### Work function, surface energy and mean nearest-neighbour distance of films with (001) faces

This table holds calculated work function, surface energy and mean nearest-neighbour distance for 12 films with (001) faces. The method is PBEsol, the program VASP 6.6.1.

| crystal | crystal structure | film | work function (eV) | surface energy (J/m²) | mean nearest-neighbour distance (Å) |
|---|---|---|---|---|---|
| IrMo(001) | Pmma | 19.2 Å | 5.096 | 2.79 | 2.691 |
| Ti2Ta2Nb2C3(001) | C2/m | 14.5 Å | 4.540 | 2.69 | 2.121 |
| CoSi(001) | P2_13 | 6.6 Å | 4.578 | 2.25 | 2.283 |
| Pt(001) | fcc | 9.8 Å | 5.773 | 2.24 | 2.739 |
| Al3Rh2Ir(001) | C2/m | 19.0 Å | 4.985 | 2.01 | 2.537 |
| Ta2NbC3(001) | I4/mmm | 20.0 Å | 3.852 | 1.63 | 2.181 |
| ZrN(001) | rock salt | 18.2 Å | 2.338 | 1.57 | 2.243 |
| Al3Ru2(001) | I4/mmm | 7.1 Å | 3.410 | 1.51 | 2.510 |
| Al(001) | fcc | 4.0 Å | 4.494 | 1.17 | 2.838 |
| Sc2AlN3(001) | I4/mmm | 19.5 Å | 3.112 | 1.06 | 2.073 |
| Cd2Au3(001) | C2/m | 14.2 Å | 4.469 | 0.94 | 2.800 |
| LiGe(001) | I4_1/amd | 5.7 Å | 3.520 | 0.52 | 2.728 |

As a rule, where the work function is larger, the surface energy is higher too. One exception is Cd2Au3(001). Its work function is larger than that of ZrN(001), 4.469 eV against 2.338 eV, but its surface energy is lower, 0.94 J/m² against 1.57 J/m². For Ti2Ta2Nb2C3(001), work function 4.540 eV and surface energy 2.69 J/m², for Al(001), 4.494 eV and 1.17 J/m²: close in work function, clearly apart in surface energy. The surface energy is highest for IrMo(001) and lowest for LiGe(001), at 2.79 J/m² and 0.52 J/m².